For 10 crystals that contain tellurium I calculated the maximum atomic spin moments with r2SCAN in VASP. The results are in the table that follows. The geometries come from an earlier relaxation with PBEsol. The column with the mean atomic mass comes from the formula alone.

| crystal | structure | mean atomic mass (u) | max. spin moment of an atom (μB) |
|---|---|---|---|
| KGdTe2 | R-3m | 112.9 | 6.8 |
| Cr2Te3 | P-31c | 97.4 | 3.4 |
| V2Te3 | P-31c | 96.9 | 2.2 |
| MnTe | Cmcm | 91.3 | 4.0 |
| MnAl2Te4 | Fmm2 | 88.5 | 4.3 |
| Mn5CdTe | P4/mmm | 73.5 | 3.8 |
| Cr3Ag2TeSe4S2 | P3 | 73.3 | 1.6 |
| Cr3Ag2TeSeS5 | P3 | 61.5 | 0.9 |
| Cr3Ag2TeS6 | P-62m | 57.6 | 0.9 |
| Li3Ni3TeO8 | R-3m | 30.2 | 1.4 |

Mean maximum atomic spin moment: 1.1 μB for the 3 crystals that contain sulfur, 3.7 μB for the others. I see a tendency for the mean atomic mass to follow the maximum atomic spin moment: where the maximum atomic spin moment is larger, the mean atomic mass is mostly higher too. An example against the trend: MnAl2Te4 has a larger maximum atomic spin moment than Cr2Te3, 4.3 μB compared with 3.4 μB, and still a lower mean atomic mass, 88.5 u compared with 97.4 u.